Below are the work function and surface energy of 8 films with (001) faces that contain germanium. All values come from PBE calculations run in VASP 6.6.1.

| crystal | crystal structure | film | work function (eV) | surface energy (J/m²) |
|---|---|---|---|---|
| MnGaGe(001) | P4/nmm | 5.9 Å | 4.73 | 1.03 |
| NiPdGe(001) | P4/nmm | 12.6 Å | 4.36 | 1.01 |
| V2WGe6(001) | C222 | 6.6 Å | 4.35 | 1.43 |
| W2MoSi4Ge2(001) | C2 | 13.4 Å | 4.35 | 1.45 |
| WGe(001) | P2_13 | 10.0 Å | 4.35 | 1.68 |
| TiTa2Si4Ge2(001) | C222 | 6.7 Å | 4.24 | 2.39 |
| MoSiGe(001) | Cmcm | 11.6 Å | 4.22 | 1.86 |
| MoGe(001) | P2_13 | 10.0 Å | 4.22 | 1.66 |

For TiTa2Si4Ge2(001) and MoGe(001), the work function hardly differs (4.24 eV against 4.22 eV), whereas the surface energy differs markedly (2.39 J/m² against 1.66 J/m²). As a rule, the surface energy falls as the work function rises, although individual crystals deviate. TiTa2Si4Ge2(001) is an exception to this: its work function is larger than that of MoGe(001) (4.24 eV against 4.22 eV), yet its surface energy is higher (2.39 J/m² against 1.66 J/m²).